Each row is one of 6 crystals of space group Pm-3n, with its calculated formation energy and minimum optical phonon frequency. The method was PBEsol, and the program was GPAW.

<table>
<tr><th>crystal</th><th>formation energy (eV/atom)</th><th>min. optical phonon at Γ (cm⁻¹)</th></tr>
<tr><td>Re3Ge</td><td>0.48</td><td>-64.4</td></tr>
<tr><td>Cr3Sn</td><td>0.20</td><td>96.0</td></tr>
<tr><td>TaMo3</td><td>0.08</td><td>97.6</td></tr>
<tr><td>Ti3Cu</td><td>-0.08</td><td>131.1</td></tr>
<tr><td>Zr3Tl</td><td>-0.21</td><td>76.7</td></tr>
<tr><td>Zr3Sn</td><td>-0.43</td><td>91.2</td></tr>
</table>

Here the minimum optical phonon frequency of a crystal does not help to predict its formation energy. No crystal in the table exceeds Ti3Cu in minimum optical phonon frequency, at 131.1 cm⁻¹. None falls below Re3Ge, at -64.4 cm⁻¹. The table lists imaginary frequencies as negative numbers. A structure with such a mode is not stable as given.